### Calculated elastic constant C44, Young's modulus and elastic constant C13 of crystals that contain aluminium

Using the unnamed code with r2SCAN, the elastic constant C44, Young's modulus and elastic constant C13 were calculated for 6 crystals that contain aluminium, and the results are collected below.

<table>
<tr><th>crystal</th><th>structure</th><th>C44 (GPa)</th><th>Young's modulus (GPa)</th><th>C13 (GPa)</th></tr>
<tr><td>AlGaO3</td><td>R32</td><td>113.0</td><td>330</td><td>131</td></tr>
<tr><td>YAl2N3</td><td>P-3m1</td><td>132.9</td><td>320</td><td>86</td></tr>
<tr><td>Al10WMo</td><td>P312</td><td>117.3</td><td>257</td><td>63</td></tr>
<tr><td>Al5RhMo2</td><td>P4/mmm</td><td>95.9</td><td>188</td><td>112</td></tr>
<tr><td>Al2CuRh</td><td>P3m1</td><td>44.7</td><td>146</td><td>93</td></tr>
<tr><td>GaAlAs2</td><td>P-4m2</td><td>58.8</td><td>115</td><td>53</td></tr>
</table>

The table shows a tendency for elastic constant C44 and Young's modulus to increase together: where the elastic constant C44 is higher, the Young's modulus is mostly higher. The tendency does not hold for YAl2N3 and AlGaO3. Although YAl2N3 has a higher elastic constant C44 (132.9 GPa, against 113.0 GPa for AlGaO3), its Young's modulus of 320 GPa is lower than the 330 GPa of AlGaO3. In terms of elastic constant C44, YAl2N3 (132.9 GPa) and Al2CuRh (44.7 GPa) mark the two ends of the range.